## Table of formation energy, density, minimum direct gap and mean nearest-neighbour distance for crystals that contain mercury

The table below collects the formation energy, density, minimum direct gap and mean nearest-neighbour distance for 9 crystals that contain mercury. Every value comes from an r2SCAN calculation carried out in the unnamed plane-wave code.

| crystal | structure | formation energy (eV/atom) | density (g/cm³) | minimum direct gap (eV) | mean nearest-neighbour distance (Å) |
|---|---|---|---|---|---|
| Cd5HgSeS5 | P31m | -0.717 | 5.32 | 1.18 | 2.5552 |
| Cd4HgS5 | Imm2 | -0.704 | 5.28 | 1.11 | 2.5461 |
| Cd3Hg2SeS4 | I-4m2 | -0.586 | 5.97 | 0.50 | 2.5651 |
| MgHgTe2 | I-42d | -0.616 | 5.76 | 1.24 | 2.8090 |
| HgPbTe2 | P-4m2 | -0.191 | 6.62 | 1.07 | 2.9392 |
| Cu2HgSiSe4 | I-42m | -0.354 | 6.19 | 0.23 | 2.3813 |
| ZnHgTeS | P-4m2 | -0.433 | 6.54 | 0.29 | 2.5335 |
| ZnHgSnTe3 | Imm2 | -0.193 | 5.89 | 0.84 | 2.8017 |
| HgPb2Cl6 | I4/mmm | -1.006 | 5.49 | 2.24 | 2.7404 |

- Looking at the formation energy and the minimum direct gap side by side, one tends to fall as the other rises: a higher formation energy mostly comes with a smaller minimum direct gap.
- An example that runs the other way is HgPbTe2, whose formation energy of -0.191 eV/atom is higher than the -0.433 eV/atom of ZnHgTeS, while its minimum direct gap, 1.07 eV, is larger than the 0.29 eV found for ZnHgTeS.
- Among the crystals listed, the largest minimum direct gap belongs to HgPb2Cl6 (2.24 eV) and the smallest minimum direct gap to Cu2HgSiSe4 (0.23 eV).